### Calculated Poisson's ratio, shear modulus and Debye temperature for crystals of space group Imm2

Below are Poisson's ratio, shear modulus and Debye temperature for 11 crystals of space group Imm2. The values come from PET-OMat-S calculations run in UPET.

| crystal | Poisson's ratio | shear modulus (GPa) | elastic Debye temperature (K) |
|---|---|---|---|
| LaCeAl2Si2 | 0.224 | 51.7 | 382.78 |
| Ti3TaAl8 | 0.229 | 73.6 | 519.13 |
| Ga2In3As3P2 | 0.261 | 31.8 | 283.82 |
| Ga2InAs3 | 0.263 | 31.0 | 274.86 |
| Co3Re | 0.298 | 111.4 | 430.55 |
| InFe6Pb5 | 0.313 | 27.4 | 199.91 |
| MoSi2C3 | 0.330 | 76.0 | 604.22 |
| NiCuRh | 0.335 | 69.2 | 378.68 |
| Cd5Se4S | 0.348 | 15.6 | 188.51 |
| Li3CoNi5Ge3 | 0.377 | 36.0 | 333.68 |
| CoNiRuSi6 | 0.378 | 42.9 | 405.63 |

The shear modulus ranges from 15.6 GPa for Cd5Se4S to 111.4 GPa for Co3Re. Crystals with a higher Debye temperature mostly have a higher shear modulus as well.

CoNiRuSi6 and NiCuRh go against this. CoNiRuSi6 has the higher Debye temperature (405.63 K against 378.68 K), yet its shear modulus is lower: 42.9 GPa against 69.2 GPa. Averaged over the 3 crystals that contain indium, the shear modulus comes to 30.1 GPa. Over the others it comes to 59.5 GPa.